# Computed surface energy, mean nearest-neighbour distance, minimum direct gap and electron affinity for a set of films with (11-20) faces

Calculations with PBEsol in VASP yielded the surface energy, mean nearest-neighbour distance, minimum direct gap and electron affinity of 18 films with (11-20) faces, which are listed below.

```
crystal,crystal structure,film,surface energy (J/m²),mean nearest-neighbour distance (Å),minimum direct gap (eV),electron affinity (eV)
HfZnO3(11-20),R3c,10.6 Å,1.46,1.96,2.93,3.88
MgZnSe2(11-20),P3m1,4.1 Å,0.36,2.41,2.91,3.34
Mg3HgSe2S2(11-20),P3m1,4.1 Å,0.26,2.49,2.56,3.51
NaYS2(11-20),R-3m,7.9 Å,0.87,2.65,2.39,2.64
NaInSe2(11-20),R-3m,4.0 Å,0.25,2.67,2.25,3.39
LiGaO2(11-20),R-3m,4.4 Å,1.72,1.90,2.09,3.50
AlSb(11-20),wurtzite,10.9 Å,0.57,2.65,1.28,3.94
AlGa3As2P2(11-20),R3m,9.8 Å,0.79,2.37,1.22,4.47
InSb(11-20),wurtzite,9.2 Å,0.38,2.80,1.07,3.79
HfSiC2(11-20),P6_3mc,6.7 Å,1.74,1.90,1.04,2.85
GaAlSb2(11-20),R3m,8.7 Å,0.59,2.65,0.96,4.13
GaAgO2(11-20),R-3m,6.0 Å,0.97,1.93,0.87,4.56
SnPbSeS(11-20),R3m,6.3 Å,0.47,2.64,0.67,3.99
VInC2(11-20),R3m,6.8 Å,1.67,1.91,0.40,3.90
AlCuTe2(11-20),P3m1,6.4 Å,0.30,2.56,0.37,4.92
Al4InAs3P2(11-20),R3m,6.0 Å,0.82,2.41,0.35,5.06
Bi(11-20),R-3m,6.8 Å,0.48,2.93,0.27,4.33
CaLi4MgSi2(11-20),R3m,9.0 Å,0.76,2.64,0.25,3.27
```

- The mean nearest-neighbour distance tends to be smaller where the surface energy is higher, although the trend is not strict.
- An exception is NaYS2(11-20): its surface energy (0.87 J/m²) is higher than that of MgZnSe2(11-20) (0.36 J/m²), yet its mean nearest-neighbour distance (2.65 Å) is larger than that of MgZnSe2(11-20) (2.41 Å).
- Separating the 3 crystals that contain oxygen from the others gives mean values of the surface energy of 1.38 J/m² and 0.69 J/m², respectively.
- The highest surface energy in the table is that of HfSiC2(11-20), at 1.74 J/m², whereas NaInSe2(11-20), at 0.25 J/m², has the lowest.